Using SIESTA with PBE+D3, the effective hole mass, mean nearest-neighbour distance and effective electron mass were calculated for 14 crystals that contain aluminium, and the table below presents them side by side.

| crystal | structure | hole mass (mₑ) | mean nearest-neighbour distance (Å) | electron mass (mₑ) |
|---|---|---|---|---|
| AlGa4As5 | I-4 | 0.10 | 2.479 | 0.04 |
| AlGa4As4P | I-4m2 | 0.13 | 2.455 | 0.06 |
| Al3InSb2As2 | Cmm2 | 0.16 | 2.581 | 0.08 |
| AlGaAg2Te4 | I-4 | 0.19 | 2.682 | 0.09 |
| Al3InAs2P2 | R3m | 0.26 | 2.436 | 0.35 |
| AlAgTe2 | I-42d | 0.27 | 2.679 | 0.12 |
| Al2BAsP2 | I-4m2 | 0.30 | 2.245 | 0.34 |
| Al8Te3Se3S2 | Pm | 0.33 | 2.490 | 0.56 |
| AlP | zinc blende | 0.34 | 2.382 | 0.32 |
| Ga3AlN4 | Pm | 0.55 | 1.931 | 0.20 |
| AlInO3 | P6_3/mmc | 1.45 | 1.957 | 0.26 |
| LiAlO2 | R-3m | 1.75 | 1.969 | 0.51 |
| Al2In2SiO8 | C2/m | 2.47 | 1.882 | 0.32 |
| AlP3O9 | Cc | 4.34 | 1.562 | 0.80 |

The mean nearest-neighbour distance ranges from 1.562 Å for AlP3O9 up to 2.682 Å for AlGaAg2Te4, so these two crystals mark the smallest and the largest mean nearest-neighbour distance in the table. Crystals with a larger effective hole mass tend to have a smaller mean nearest-neighbour distance, although this is a tendency rather than a strict rule. A counterexample is provided by AlAgTe2, whose effective hole mass of 0.27 mₑ is larger than the 0.13 mₑ of AlGa4As4P, while its mean nearest-neighbour distance (2.679 Å) is nevertheless larger than the 2.455 Å of AlGa4As4P.